### Sheets that contain antimony: band gap, ionisation energy and electron affinity

Below are band gap, ionisation energy and electron affinity of 11 sheets that contain antimony. All values come from PBEsol calculations in VASP. The crystal structures were relaxed beforehand with PBE.

```
crystal	band gap (eV)	ionisation energy (eV)	electron affinity (eV)
BiSb3Te6	0.5	4.55	4.01
GeSnSb4Te8	0.5	4.82	4.34
Sb2Te2S	0.7	5.08	4.41
InSbTe2Se	0.5	5.09	4.98
GaBi2SbTe6	0.3	5.13	4.82
Sb2TeSe2	0.7	5.57	4.87
BiSb5Te3Se6	0.7	5.60	4.87
BiSb3Te2Se4	0.8	5.62	4.87
BiSbTeSe2	0.8	5.70	4.90
Bi4Sb2Te3Se6	0.8	5.74	4.92
BiSb3Te2Se2S2	0.9	5.80	4.91
```

BiSb3Te2Se2S2 has the highest ionisation energy in the table, 5.80 eV. The lowest ionisation energy, 4.55 eV, belongs to BiSb3Te6. Crystals with a higher ionisation energy mostly have a larger band gap. The trend does not hold for GaBi2SbTe6 and BiSb3Te6. With 5.13 eV against 4.55 eV, the ionisation energy of GaBi2SbTe6 is higher, while its band gap, 0.3 eV against 0.5 eV, is smaller. Sb2Te2S and GaBi2SbTe6 match closely in ionisation energy, at 5.08 eV and 5.13 eV, while their band gap values, 0.7 eV and 0.3 eV, are clearly apart. Separating the 7 crystals that contain selenium gives a mean ionisation energy of 5.59 eV for them and 4.89 eV for the rest.